Calculations with MACE-MPA-0 in MACE supply the distance to the site's neighbours and substitution energy of the 7 point defects in crystals that contain gold shown below.

```
crystal     crystal structure                      defect  mean distance to neighbours (Å)  substitution energy (eV)
NaAu2             cubic Laves  Ag-doped, cell of 24 atoms                             2.82                       0.3
Au                        fcc  Nb-doped, cell of 27 atoms                             2.91                       0.1
Ta3Au                   Pm-3n   V-doped, cell of 32 atoms                             2.99                      −0.1
AuGe2SbTe5               P3m1   I-doped, cell of 36 atoms                             3.17                      −0.1
Sc2Au2GeSn              P-4m2  Mg-doped, cell of 24 atoms                             2.74                       1.2
AuSn2                    Pbca  In-doped, cell of 24 atoms                             2.88                       0.0
InAgAu3                  P3m1  Cd-doped, cell of 30 atoms                             3.10                       0.2
```

As a rule, the substitution energy and the distance to the site's neighbours move in opposite directions in this table, although individual crystals may depart from this. The tendency does not hold for Cd-doped InAgAu3 and In-doped AuSn2. With a substitution energy of 0.2 eV, Cd-doped InAgAu3 lies above In-doped AuSn2 at 0.0 eV, yet the distance to the site's neighbours of Cd-doped InAgAu3 is larger, with 3.10 Å against 2.88 Å. The largest distance to the site's neighbours in the table belongs to I-doped AuGe2SbTe5 (3.17 Å). The smallest is that of Mg-doped Sc2Au2GeSn (2.74 Å). All defects considered are neutral. Their energies are given for atoms exchanged with the pure elements.